Calculated electron–phonon coupling constant and Young's modulus of crystals of three elements

The table below lists the electron–phonon coupling constant and Young's modulus of 11 crystals of three elements, as calculated with PBEsol in the unnamed plane-wave code.

```
crystal            electron–phonon coupling λ  Young's modulus (GPa)
TaCo2Ir (P4/mmm)                         0.23                    421
InCu4Pd (F-43m)                          0.32                    127
TiTaGe2 (P4mm)                           0.44                    212
ZrTaC2 (P4/mmm)                          0.58                    505
TiTaGe2 (R-3m)                           0.72                    140
ZrHfN2 (P-6m2)                           0.35                    407
Ru2SiGe (Heusler)                        0.16                    266
TiTa2Si6 (C222)                          0.17                    346
HfTiN (Pmn2_1)                           0.42                    280
Nb3AlRu2 (P4/mmm)                        0.76                    197
PtRhMo2 (Pmm2)                           0.32                    426
```

No consistent connection between the electron–phonon coupling constant and the Young's modulus can be discerned in these data.